# Calculated transverse speed of sound and estimated Vickers hardness for crystals that contain silicon

This log entry collects the transverse speed of sound and estimated Vickers hardness of 16 crystals that contain silicon, calculated at the PET-OMAD-S level in UPET 0.3.1.

```
crystal            transverse speed of sound (km/s)  estimated Vickers hardness (GPa)
SiSn7 (P3m1)                                    1.9                              2.86
SiGe6Sn5 (P31m)                                 2.2                              3.96
Si2Ge3Sn (I-4m2)                                2.6                              4.74
SiGe11 (Cm)                                     2.8                              6.10
SiGe9 (R3m)                                     2.8                              6.17
Si4Ge5Sn (Imm2)                                 2.9                              5.76
SiGe (Imm2)                                     3.1                              5.46
Si4Ge3Sn (P-43m)                                3.2                              6.27
SiGe (wurtzite)                                 3.5                              7.12
Si9GeC2 (Cm)                                    4.6                              9.57
Si9C (Cm)                                       4.9                              8.98
Si2Ge3SnN8 (R-3m)                               5.4                             26.39
Si5C3 (P-43m)                                   6.0                             16.12
Si7GeC8 (P3m1)                                  6.9                             25.67
SiC (zinc blende)                               7.3                             26.00
SiC (P6_3mc)                                    7.4                             26.55
```

Sorting by transverse speed of sound roughly sorts by estimated Vickers hardness as well, with a higher transverse speed of sound usually meaning a higher estimated Vickers hardness. Compared with SiGe9, SiGe (Imm2) has a higher transverse speed of sound, 3.1 km/s against 2.8 km/s, and nevertheless a lower estimated Vickers hardness, 5.46 GPa against 6.17 GPa.